Calculated data: band gaps of 12 crystals of space group Cm. Method: HSE06@PBE. Program: GPAW. The calculations use structures relaxed beforehand with PBE. The column for mean atomic mass is not computed. It is taken from the chemical formula.

```
crystal        band gap (eV)  mean atomic mass (u)
MgZrTa2O8              5.144                 50.45
Zn2Al3InO8             3.912                 32.47
Zn4B3SbO10             3.368                 31.98
MgCdSn2O6              2.694                 47.01
Si4GeC5                2.326                 24.50
Al4Ga4As3P5            1.976                 47.90
Al5GaInAs6P            1.854                 57.14
ZnSn2O3                1.821                 58.47
Ag4GeCS6               1.536                 59.04
GaB5As6                1.146                 47.78
GeSnTeS                0.679                 87.75
Cd3Pb3Te3SeS2          0.660                123.73
```

A larger band gap mostly goes with a lower mean atomic mass in this table. An example that breaks the trend is MgZrTa2O8, whose band gap of 5.144 eV is larger than the 2.326 eV of Si4GeC5, but whose mean atomic mass of 50.45 u is higher than the 24.50 u of Si4GeC5. For band gap, the top value is 5.144 eV, for MgZrTa2O8. The bottom value is 0.660 eV, for Cd3Pb3Te3SeS2.